Crystals of space group R-3c: calculated band gap and density

The table lists the band gap and density of 14 crystals of space group R-3c, calculated at the PBEsol level with VASP.

```
crystal   band gap (eV)  density (g/cm³)
Hf3O               0.00           13.747
Pd3C               0.00           10.736
CuAg2Sn3           0.00            8.324
CeCoO3             0.00            7.767
NaTaO3             2.65            7.041
NdAlO3             0.29            6.987
LaCrSe3            0.00            6.384
In2Se3             0.00            6.078
PdF3               0.00            5.171
LiBiS3             0.00            4.795
ZrCdS3             0.93            4.534
In5Cl9             2.61            3.942
NiCl3              0.00            3.707
Na2Br3             0.00            3.405
```

For the crystals listed, the band gap shows no evident dependence on the density. With density values of 7.041 g/cm³ and 6.987 g/cm³, NaTaO3 and NdAlO3 are nearly matched, yet their band gap is 2.65 eV and 0.29 eV, respectively.